# The volume per atom and density of crystals of space group Ibam

This table gives the volume per atom and density of 6 crystals of space group Ibam. The figures were calculated, using PBEsol within the unnamed code. The mean atomic mass in the table is not a calculated result. It follows directly from the chemical formula.

```
crystal,volume per atom (Å³),mean atomic mass (u),density (g/cm³)
BeI2,35.22,87.6,4.1
BeBr2,29.11,56.3,3.2
SiSe2,28.60,62.0,3.6
SiS2,26.13,30.7,1.9
Zr,22.43,91.2,6.8
SiO2,13.09,20.0,2.5
```

The density and the mean atomic mass tend to rise together: a higher density mostly goes with a higher mean atomic mass. The trend does not hold for SiO2 and SiS2. Although the density of SiO2 is higher (2.5 g/cm³ against 1.9 g/cm³), its mean atomic mass of 20.0 u is lower than the 30.7 u of SiS2. The larger volume per atom of SiS2 accounts for its lower density compared with SiO2, despite its heavier atoms. Density equals mean atomic mass over volume per atom, and the volumes are 26.13 Å³ and 13.09 Å³ respectively. The series SiO2 2.5 g/cm³, SiS2 1.9 g/cm³, SiSe2 3.6 g/cm³ replaces one element by the next one down its group, and the density goes up at some steps and down at others. The density ranges from 1.9 g/cm³ for SiS2 up to 6.8 g/cm³ for Zr.